**Density and volume per atom of crystals of three elements**

VASP 6.6.1 calculations with PBE gave the density and volume per atom of the 9 crystals of three elements in the table. The mean atomic mass follows directly from each formula and is not an output of the calculations.

| crystal | density (g/cm³) | volume per atom (Å³) | mean atomic mass (u) |
|---|---|---|---|
| Rb4SrSn (F-43m) | 2.62 | 57.8 | 91.37 |
| PbTeS4 (P3m1) | 2.95 | 43.4 | 77.17 |
| Cs4ErTe (P6mm) | 3.02 | 75.7 | 137.75 |
| Sc2GaS (P4/mmm) | 3.18 | 25.1 | 47.92 |
| ZnB2P (P4/nmm) | 3.47 | 14.1 | 29.49 |
| Y3BO4 (Pm-3m) | 4.80 | 14.8 | 42.69 |
| MgNb2O4 (spinel) | 5.51 | 11.8 | 39.16 |
| GaBiSe4 (I422) | 6.41 | 25.7 | 99.10 |
| BaTaH5 (P4/mmm) | 6.72 | 11.4 | 46.19 |

The highest density belongs to BaTaH5, at 6.72 g/cm³, and the lowest density to Rb4SrSn, at 2.62 g/cm³. In this table, a higher density usually comes with a smaller volume per atom.

An exception: GaBiSe4 has a higher density than ZnB2P (6.41 g/cm³ against 3.47 g/cm³), yet its volume per atom is larger (25.7 Å³ against 14.1 Å³). GaBiSe4 has the larger volume per atom but is still the denser of the two, because its mean atomic mass is higher: 99.10 u against 29.49 u for ZnB2P.